The table lists the band gap, formation energy and volume per atom of 17 crystals that contain magnesium, calculated with AM05 in SIESTA 5.4.2. The mean atomic mass was not calculated with the method above. It follows from the chemical formula.

```
crystal             band gap (eV)  mean atomic mass (u)  formation energy (eV/atom)  volume per atom (Å³)
Ca3MgF8 (Cmmm)               6.65                    25                       −3.88                  12.8
MgTi2O5 (Pmmn)               3.02                    25                       −3.02                  12.1
Mg3ZnO4 (R-3m)               3.24                    25                       −2.42                   9.6
MgZnO2 (R-3m)                2.60                    30                       −2.06                   9.6
Mg3Zn5O8 (Pm)                1.43                    33                       −1.96                  12.0
MgZn3O4 (Pm)                 1.41                    36                       −1.72                  12.0
MgZn5Cd2O8 (Pm)              0.62                    44                       −1.55                  12.8
MgS (rock salt)              2.69                    28                       −1.45                  17.8
MgTiS3 (P1)                  0.19                    34                       −1.23                  19.8
MgSiN2 (R-3m)                4.12                    20                       −1.18                   8.6
Mg2SeSO2 (R3m)               0.00                    32                       −1.15                  15.5
Mg4Te2SeS (Pm)               2.20                    58                       −1.02                  29.4
Mg3Cu2P2S (P4/mmm)           0.00                    37                       −0.55                  15.9
MgGa3Pt (I4mm)               0.00                    86                       −0.39                  17.7
MgAu3 (Cu3Au type)           0.00                   154                       −0.39                  17.2
LiMgGa2Ge2 (P3m1)            0.00                    53                       −0.15                  18.2
MgAg (R-3m)                  0.00                    66                       −0.12                  18.4
```

- Among these crystals, the volume per atom is largest for Mg4Te2SeS (29.4 Å³) and smallest for MgSiN2 (8.6 Å³).
- Crystals with a larger volume per atom mostly have a higher formation energy as well.
- Compared with MgSiN2, Ca3MgF8 has a larger volume per atom (12.8 Å³ against 8.6 Å³) but a lower formation energy (−3.88 eV/atom against −1.18 eV/atom), which runs against the trend.